The table lists the lattice parameter a and density of 9 crystals of space group P2 that contain oxygen, calculated with MACE-MPA-0+D3(BJ) in MACE. The mean atomic mass is not a calculated result but follows directly from the chemical formula.

```
crystal     a (Å)  mean atomic mass (u)  density (g/cm³)
ZrTiGe2O8    5.40                  34.4             4.82
ZrHfTiSiO8   5.38                  39.5             5.41
YScTa2O8     4.97                  52.0             7.00
Lu2TaNbO8    5.05                  62.6             8.83
Y2TaNbO8     5.13                  48.3             6.44
La2TaNbO8    5.30                  56.6             6.81
HfSiO4       5.84                  45.1             4.91
HfSiSnO6     5.53                  46.8             3.90
Sc2TaNbO8    4.82                  41.0             5.77
```

The largest lattice parameter a in the set belongs to HfSiO4, at 5.84 Å, while Sc2TaNbO8 has the smallest lattice parameter a, at 4.82 Å. The lattice parameter a mostly decreases as the density increases. The trend does not hold for Lu2TaNbO8 and Sc2TaNbO8. Although the density of Lu2TaNbO8 is higher (8.83 g/cm³ compared with 5.77 g/cm³), its lattice parameter a is larger, at 5.05 Å against 4.82 Å. Crystals that contain tantalum, 5 in number, have a mean lattice parameter a of 5.05 Å, whereas the others have one of 5.54 Å. Along the series Sc2TaNbO8 4.82 Å, Y2TaNbO8 5.13 Å, La2TaNbO8 5.30 Å, each step down the group raises the lattice parameter a.